What follows are calculated formation energy, Young's modulus and transverse speed of sound for 11 crystals that contain oxygen. I did the calculations in Quantum ESPRESSO 7.5 at the PBEsol level.

\begin{tabular}{lrrr}
\hline
crystal & formation energy (eV/atom) & Young's modulus (GPa) & transverse speed of sound (km/s) \\
\hline
SiGeO4 (I4\_1md) & -2.261 & 401 & 5.53 \\
SiGeSn2O8 (Cmmm) & -1.928 & 298 & 4.32 \\
BaMg3O4 (Pm-3m) & -2.086 & 157 & 3.86 \\
Li2NbBiO6 (R-3) & -1.910 & 192 & 3.55 \\
NiSb2O6 (P-31m) & -1.172 & 175 & 3.22 \\
MgZnO2 (P3m1) & -2.074 & 115 & 3.15 \\
MgZnO2 (Cm) & -2.078 & 114 & 3.14 \\
MgZnCdO3 (Imm2) & -1.693 & 83 & 2.39 \\
Zn3CdO4 (P-43m) & -1.326 & 84 & 2.23 \\
Zn3CdO4 (Cm) & -1.325 & 83 & 2.22 \\
Cu2SiO3 (Cmc2\_1) & -1.491 & 55 & 2.05 \\
\hline
\end{tabular}

I see a general trend: a higher Young's modulus usually comes with a higher transverse speed of sound. I'd point out Li2NbBiO6 and BaMg3O4 as a counterexample. Li2NbBiO6 has a Young's modulus of 192 GPa and BaMg3O4 one of 157 GPa, while their transverse speeds of sound are 3.55 km/s and 3.86 km/s, so the transverse speed of sound of Li2NbBiO6 is lower. For the 3 crystals that contain cadmium I get a mean transverse speed of sound of 2.28 km/s, against 3.60 km/s for all the others.